# Nitrogen vacancies: outward shift of the neighbours, defect formation energy and maximum shift of a host atom

Let's start with the table. It has 11 nitrogen vacancies, and the outward shift of the neighbours, defect formation energy and maximum shift of a host atom for each come from calculations with PBEsol in the unnamed code.

```
crystal,crystal structure,defect,mean outward shift of neighbours (Å),defect formation energy (eV),max. shift of a host atom (Å)
ZrHf2N4,Cmcm,"N vacancy (next to 3 Hf and 2 Zr), cell of 41 atoms",0.100,2.71,0.1
GaInN2,P3m1,"N vacancy (next to 3 Ga and 1 In), cell of 35 atoms",0.030,2.57,0.3
InN,rock salt,"N vacancy, cell of 31 atoms",0.018,1.32,0.0
Al6PN5,P3m1,"N vacancy (site 1 of 5), cell of 35 atoms",0.001,5.33,0.0
Al3InN4,P3m1,"N vacancy (site 3 of 4), cell of 31 atoms",0.000,5.30,0.1
NaScZn4N4,P2/m,"N vacancy (next to 1 Na, 2 Sc and 4 Zn), cell of 29 atoms",-0.015,2.08,0.3
Ti3AlN4,P3m1,"N vacancy (site 3 of 4), cell of 31 atoms",-0.022,4.23,0.1
WMoN2,Pmm2,"N vacancy (next to 2 Mo and 4 W), cell of 31 atoms",-0.023,0.38,0.0
Si3N4,I-43d,"N vacancy, cell of 55 atoms",-0.058,5.50,0.1
Si5GeN8,Pm,"N vacancy (site 3 of 8), cell of 27 atoms",-0.082,3.38,0.1
V6WN7,R-3,"N vacancy (next to 6 V), cell of 27 atoms",-0.117,1.31,0.2
```

If you try to match maximum shift of a host atom against outward shift of the neighbours, nothing systematic comes out here. For outward shift of the neighbours, the two ends are the N vacancy in ZrHf2N4 at 0.100 Å and the N vacancy in V6WN7 at -0.117 Å.

The energies below are for neutral defects, with atoms exchanged with the pure elements.